Here we consider 9 crystals that contain magnesium and report their effective electron mass, density, formation energy and effective hole mass, which were calculated at the PBE level with VASP 6.6.1.

| crystal | electron mass (mₑ) | density (g/cm³) | formation energy (eV/atom) | hole mass (mₑ) |
|---|---|---|---|---|
| Mg2Cd3Hg3Te8 (P222) | 0.042 | 5.8 | −0.444 | 0.11 |
| Mg2Hg2Te3Se (Pmm2) | 0.061 | 5.6 | −0.549 | 0.14 |
| MgZn4Te4Se (Imm2) | 0.099 | 5.0 | −0.571 | 0.23 |
| Mg2SnSe3 (Immm) | 0.312 | 4.8 | −0.915 | 0.23 |
| MgZn3Te2S2 (P3m1) | 0.130 | 4.4 | −0.733 | 0.26 |
| Mg3Zn2CdTe6 (P3m1) | 0.110 | 4.5 | −0.652 | 0.34 |
| MgO (rock salt) | 0.340 | 3.5 | −2.731 | 0.85 |
| MgAl4CdS8 (F-43m) | 0.448 | 3.0 | −1.067 | 0.86 |
| Mg5HgO6 (C2/m) | 0.289 | 5.4 | −2.204 | 0.97 |

At one end of the range stands Mg2Cd3Hg3Te8, with a density of 5.8 g/cm³, and at the other MgAl4CdS8, with 3.0 g/cm³. In most cases, a crystal with a larger effective electron mass than another has a lower density.

An example of an exception is provided by Mg2SnSe3 and MgZn3Te2S2. The effective electron mass is larger for Mg2SnSe3 (0.312 mₑ) than for MgZn3Te2S2 (0.130 mₑ), but the density is higher for Mg2SnSe3, at 4.8 g/cm³ against 4.4 g/cm³. For the 3 entries that contain mercury, the mean density comes to 5.6 g/cm³. The other entries average 4.2 g/cm³.